# Volume per atom, band gap and density in a set of crystals that contain gallium

For 15 crystals that contain gallium, I calculated volume per atom, band gap and density with LDA in VASP, and the table collects them.

```
crystal	structure	volume per atom (Å³)	band gap (eV)	density (g/cm³)
GaSe	P6_3/mmc	23.6	0.86	5.242
ScGa3	Cu3Au type	16.0	0.00	6.585
GaSb	Imm2	27.8	0.07	5.717
GaGeTe	R-3m	26.5	0.02	5.636
GaP	wurtzite	19.6	1.30	4.263
CaGa2	P6/mmm	21.6	0.00	4.611
Ga3Se	Cu3Au type	19.4	0.00	6.175
GaAs	wurtzite	22.1	0.55	5.444
Al3GaSb4	P-43m	28.4	0.44	4.654
Ga3AlAs4	P-43m	22.2	0.85	5.017
Ga3Sb	I4/mmm	20.1	0.00	6.848
GaAlN2	P-4m2	10.7	3.06	4.848
GaSb3	Fm-3m	23.8	0.00	7.591
GaSb	Immm	22.2	0.00	7.165
Nb4GaSe8	F-43m	20.9	0.00	6.552
```

Splitting the table, the 3 crystals that contain aluminium average 1.45 eV in band gap, and the others 0.23 eV. Mostly, the crystals with a larger band gap show a lower density. Not every crystal follows the trend. For GaSb (Imm2) the band gap is 0.07 eV, larger than the 0.00 eV of CaGa2, and still its density (5.717 g/cm³) is higher than that of CaGa2 (4.611 g/cm³).